## Calculated volume per atom and density of crystals that contain tellurium

Calculations with PBEsol+D4 in GPAW 26.7.0 gave the volume per atom and density shown here. The table contains 6 crystals that contain tellurium. The column with the mean atomic mass comes from the formula alone.

```json
[
  {"crystal": "PbTe", "structure": "CsCl type", "volume per atom (Å³)": 28.8, "mean atomic mass (u)": 167, "density (g/cm³)": 9.638},
  {"crystal": "PdTe", "structure": "NiAs type", "volume per atom (Å³)": 20.6, "mean atomic mass (u)": 117, "density (g/cm³)": 9.455},
  {"crystal": "PbTe", "structure": "rock salt", "volume per atom (Å³)": 32.4, "mean atomic mass (u)": 167, "density (g/cm³)": 8.587},
  {"crystal": "MoTe2", "structure": "P6_3/mmc", "volume per atom (Å³)": 23.2, "mean atomic mass (u)": 117, "density (g/cm³)": 8.389},
  {"crystal": "InTe", "structure": "rock salt", "volume per atom (Å³)": 28.3, "mean atomic mass (u)": 121, "density (g/cm³)": 7.112},
  {"crystal": "SiTe2", "structure": "CdI2 type", "volume per atom (Å³)": 25.1, "mean atomic mass (u)": 94, "density (g/cm³)": 6.245}
]
```

The largest volume per atom in the table belongs to PbTe (rock salt), at 32.4 Å³. The smallest belongs to PdTe, at 20.6 Å³. In most cases, the crystal with the larger volume per atom also has the higher mean atomic mass. Some pairs break this pattern. Against the trend, the mean atomic mass of SiTe2 is lower than that of PdTe, at 94 u against 117 u. This holds although the volume per atom of SiTe2 is larger, at 25.1 Å³ against 20.6 Å³.